## Calculated bulk moduli of crystals of two elements

Set: 9 crystals of two elements. Quantities: bulk moduli. Source: BLYP calculations in the unnamed code. The mean atomic mass is not a calculated result. It follows from the formula.

| crystal | bulk modulus (GPa) | mean atomic mass (u) |
|---|---|---|
| Rb2S (antifluorite) | 14 | 67.67 |
| SrF2 (fluorite) | 62 | 41.87 |
| AuAl2 (fluorite) | 87 | 83.64 |
| TiAs (P6_3/mmc) | 103 | 61.39 |
| CoSb (NiAs type) | 108 | 90.35 |
| CoSi2 (fluorite) | 145 | 38.37 |
| CoAl (CsCl type) | 163 | 42.96 |
| MoPt2 (Immm) | 228 | 162.04 |
| NbN (rock salt) | 277 | 53.46 |

In this set, the mean atomic mass does not follow the bulk modulus. The bulk modulus is highest for NbN and lowest for Rb2S. The two values are 277 GPa and 14 GPa.